Listed below are 17 crystals of three elements with their volume per atom and density of states near the Fermi level, as calculated with HSE03 in the unnamed plane-wave code. Mean atomic masses were taken from the composition given by each formula and were not part of the calculated results.

```
crystal           mean atomic mass (u)  volume per atom (Å³)  DOS within 0.2 eV of the Fermi level (states/eV per atom)
HfW2N (Cmmm)                    140.04                 14.55                                                        0.6
Al3CoNi2 (P-3m1)                 42.88                 11.58                                                        0.5
Al3Ni2Rh (P-3m1)                 50.21                 12.34                                                        0.4
CoPd5C2 (C2)                     76.88                 12.40                                                        0.4
InCuSn (R-3m)                    99.03                 21.86                                                        0.3
Pd5PtC2 (C2)                     93.90                 13.13                                                        0.3
NiPd5C2 (C2)                     76.85                 12.54                                                        0.3
ZrNb3C4 (Cmmm)                   52.25                 11.45                                                        0.3
CuAuSn (R-3m)                   126.41                 19.39                                                        0.3
InCd2N (R-3m)                    88.41                 19.11                                                        0.3
AuPd5C2 (C2)                     94.14                 13.47                                                        0.3
ZrTa3C4 (Cmmm)                   85.26                 11.42                                                        0.3
CuAgSn (R-3m)                    96.71                 19.68                                                        0.2
Zn2InN (R-3m)                    64.90                 15.49                                                        0.2
ZrHf3C4 (Cmmm)                   84.34                 12.61                                                        0.1
ZrTi3C4 (Cmmm)                   35.36                 10.75                                                        0.1
AlWO4 (Cmmm)                     45.80                  9.86                                                        0.1
```

Crystals with a higher mean atomic mass tended to have a larger volume per atom as well. Compared with Zn2InN, ZrTa3C4 had a higher mean atomic mass, 85.26 u against 64.90 u, but a smaller volume per atom, 11.42 Å³ against 15.49 Å³, contrary to the tendency. InCuSn showed the largest volume per atom in the table (21.86 Å³), while the smallest volume per atom, 9.86 Å³, was found for AlWO4.